For 12 crystals that contain cadmium, the bulk modulus and shear modulus were calculated at the r2SCAN level using the unnamed plane-wave code. The results are collected in the following table.

```
crystal              bulk modulus (GPa)  shear modulus (GPa)
Cd2SnO4 (spinel)                 147.21                   41
HfCd2O4 (Pbam)                   140.50                   50
Cd4SO3 (Pm-3m)                   121.47                   48
CdO (P6_3mc)                     107.90                   16
YCd4BiO4 (P4/mmm)                 83.04                   29
Cd2SeS (P4/mmm)                   75.79                   36
ZnCd3Te2S2 (Cmm2)                 51.46                   18
CdAs2 (I4_122)                    44.38                   22
ZnCd2HgTe4 (Cm)                   42.18                   16
AlGa2Cd3Bi3Te3 (Cm)               41.08                   19
CdTe (wurtzite)                   40.12                   14
In2CdSe4 (I-4)                    29.97                   16
```

In general, the higher the bulk modulus, the higher the shear modulus, although the trend is not strict. An exception: CdO has a higher bulk modulus than CdAs2 (107.90 GPa and 44.38 GPa), but the shear modulus of CdO, 16 GPa, is lower than that of CdAs2, 22 GPa.